## Films with (11-20) faces: ionisation energy, electron affinity and band gap

This table covers 12 films with (11-20) faces. Its columns hold the ionisation energy, electron affinity and band gap, which we obtain from PBE+D3(BJ) calculations in GPAW 26.7.0. Before these calculations, we relax the crystal structures with PBEsol.

| crystal | crystal structure | film | ionisation energy (eV) | electron affinity (eV) | band gap (eV) |
|---|---|---|---|---|---|
| SnC(11-20) | wurtzite | 10.7 Å, H-capped | 4.48 | 2.391 | 2.089 |
| AgInTe2(11-20) | R3m | 4.6 Å | 5.30 | 3.688 | 1.610 |
| Cd2SeS(11-20) | R3m | 4.2 Å | 5.79 | 3.559 | 2.227 |
| GaInN2(11-20) | P3m1 | 10.1 Å | 5.38 | 4.597 | 0.787 |
| GeSn(11-20) | wurtzite | 4.3 Å, H-capped | 5.32 | 2.923 | 2.399 |
| InBP2(11-20) | R3m | 7.3 Å | 4.99 | 4.417 | 0.573 |
| Ge3Sn(11-20) | R3m | 4.2 Å, H-capped | 4.80 | 3.050 | 1.751 |
| BaPbH6(11-20) | R-3m | 7.2 Å | 4.78 | 4.136 | 0.643 |
| GaAgTeSe(11-20) | P3m1 | 9.6 Å | 5.24 | 4.409 | 0.833 |
| AlGaInP3(11-20) | P3m1 | 7.9 Å | 5.48 | 4.125 | 1.357 |
| CdTe(11-20) | wurtzite | 9.2 Å | 5.40 | 3.703 | 1.693 |
| AlGaO3(11-20) | R3c | 4.9 Å | 6.79 | 4.709 | 2.084 |

On the whole, the crystals with the larger electron affinity have the smaller band gap. The tendency fails for AlGaO3(11-20) against BaPbH6(11-20): the electron affinity of AlGaO3(11-20) is larger (4.709 eV versus 4.136 eV), and still its band gap is larger (2.084 eV versus 0.643 eV). Of all entries, GeSn(11-20) shows the largest band gap (2.399 eV), while InBP2(11-20) shows the smallest band gap (0.573 eV).